# Computed values of minimum optical phonon frequency and density for crystals of space group I-4m2

My calculations with LDA in Quantum ESPRESSO gave the minimum optical phonon frequency and density of the 7 crystals of space group I-4m2 shown in the table.

```
crystal  min. optical phonon at Γ (cm⁻¹)  density (g/cm³)
Al3As2P                               90             3.36
RbGaF4                               -40             4.05
KGaF4                                -36             3.57
Al3AsP2                              103             2.90
HfSiO4                               178             6.91
CsGaF4                               -45             4.34
ZrBN2Cl                              173             4.16
```

Comparing the density with the minimum optical phonon frequency, I did not see a consistent pattern in these crystals. For KGaF4 3.57 g/cm³, RbGaF4 4.05 g/cm³, CsGaF4 4.34 g/cm³, where only one element changes down a group, I found that the density goes up with each step. In the table, a negative frequency stands for an imaginary one, which means the structure is not stable in this form.